## Results for crystals of space group I-4: volume per atom, minimum optical phonon frequency and density

The volume per atom, minimum optical phonon frequency and density shown here for 11 crystals of space group I-4 come from Stillinger-Weber calculations run in LAMMPS.

| crystal | volume per atom (Å³) | min. optical phonon at Γ (cm⁻¹) | density (g/cm³) |
|---|---|---|---|
| Cd5Te4Se | 32.62 | 73.23 | 5.9 |
| Zn5Te4Se | 27.17 | 82.47 | 5.6 |
| Cd4HgS5 | 24.89 | 100.70 | 5.4 |
| Hg5Te4Se | 32.51 | 51.48 | 8.1 |
| Zn4HgTe5 | 29.36 | 63.93 | 6.2 |
| Cd4HgTe5 | 33.92 | 63.84 | 6.3 |
| Cd4HgSe5 | 27.77 | 82.18 | 6.2 |
| Zn2CdHgTe4 | 31.00 | 68.68 | 6.4 |
| CdHg4Te4Se | 32.58 | 52.52 | 7.7 |
| Zn4TeSe2S | 23.54 | 113.19 | 5.1 |
| ZnHg4Te4Se | 31.43 | 53.00 | 7.7 |

Where the density is higher, the minimum optical phonon frequency tends to be lower. Compared with Cd5Te4Se, Cd4HgSe5 has the higher density (6.2 g/cm³ against 5.9 g/cm³), yet its minimum optical phonon frequency, at 82.18 cm⁻¹ against 73.23 cm⁻¹, is higher.

Some of these crystals exist only on paper, and calculations like these cannot show whether all of them can be made.